In this round I calculated mean nearest-neighbour distance and density for 9 crystals of space group Cmmm that contain tungsten using SIESTA with AM05, and I list the values here. I list the mean atomic mass for reference. It comes from the chemical formula, not from the calculations.

```
crystal	mean atomic mass (u)	mean nearest-neighbour distance (Å)	density (g/cm³)
AgW	145.86	2.67	15.0
W3O8	61.77	1.91	9.0
AlWS4	56.51	2.35	5.0
NbWMo2	117.16	2.71	12.2
WGeO4	53.41	1.93	8.5
WMo	139.90	2.72	14.9
VW3	150.62	2.65	16.6
NbWO4	56.79	1.99	8.3
AlWO4	45.80	1.90	7.6
```

On the whole, a higher mean atomic mass is mostly found in the crystals whose density is higher. I note an exception in WGeO4 compared with AlWS4: its density is higher (8.5 g/cm³ versus 5.0 g/cm³), while its mean atomic mass is lower (53.41 u versus 56.51 u). Despite the heavier atoms of AlWS4, its density is below that of WGeO4. I attribute this to the larger room each atom takes up in AlWS4, with a volume per atom of 18.8 Å³ compared with 10.5 Å³, since density is mean atomic mass over volume per atom. VW3 comes out with the highest density in the table, 16.6 g/cm³, while the lowest density, 5.0 g/cm³, belongs to AlWS4. The mean density differs between the two groups, at 8.3 g/cm³ for the 4 crystals that contain oxygen and 12.7 g/cm³ for all others.